### Crystals of space group Cm: computed minimum direct gaps

For 7 crystals of space group Cm, minimum direct gaps were calculated with HSE06@PBE in GPAW. The table sums up what came out. The geometries were taken as relaxed with PBE, a different method from the one used for these results. Mean atomic mass is listed for reference only. It comes from the formula, not from the calculations.

```
crystal	minimum direct gap (eV)	mean atomic mass (u)
Mg2SiGeO6	4.964	24.53
AlGa2BN4	3.936	29.16
AlGa5N6	3.310	38.30
Al4Ga4P7N	0.916	38.60
SiGe2SnS5	1.704	50.26
Rb6AlTlO6	2.821	60.01
HfGeSn2N4	2.327	68.07
```

Of all the crystals listed, Mg2SiGeO6 has the largest minimum direct gap (4.964 eV) and Al4Ga4P7N the smallest (0.916 eV). Sorting by minimum direct gap mostly sorts by mean atomic mass in reverse: crystals with a larger minimum direct gap generally show a lower mean atomic mass. Rb6AlTlO6 goes against this: its minimum direct gap is larger than that of Al4Ga4P7N (2.821 eV against 0.916 eV), yet its mean atomic mass is higher (60.01 u against 38.60 u).